The table lists maximum gap near the Fermi level and distance to the site's neighbours for 8 point defects in crystals that contain sulfur, calculated with GFN1-xTB in tblite.

| crystal | crystal structure | defect | max. gap near the Fermi level (eV) | mean distance to neighbours (Å) |
|---|---|---|---|---|
| MoSeS | P-3m1 | Sb-doped, cell of 24 atoms | 0.75 | 2.858 |
| W3Se2S4 | – | 12.5% Sb, sheet | 1.69 | 2.714 |
| WMoS4 | P-6m2 | 6.25% P | 1.06 | 2.500 |
| WMoSe2S2 | P3m1 | P-doped, cell of 48 atoms | 1.08 | 2.498 |
| W4SeS7 | Pm | 14.3% P | 0.57 | 2.472 |
| WS2 | P6_3/mmc | P-doped, +2% biaxial strain in the (0001) plane, cell of 24 atoms | 0.87 | 2.453 |
| WSeS | P3m1 | Mo-doped, cell of 36 atoms | 1.27 | 2.451 |
| W2SeS3 | P3m1 | 12.5% V | 0.60 | 2.380 |

The maximum gap near the Fermi level ranges from 0.57 eV for W4SeS7 with 14.3% P to 1.69 eV for W3Se2S4 with 12.5% Sb. No pattern connecting distance to the site's neighbours and maximum gap near the Fermi level emerges from this table.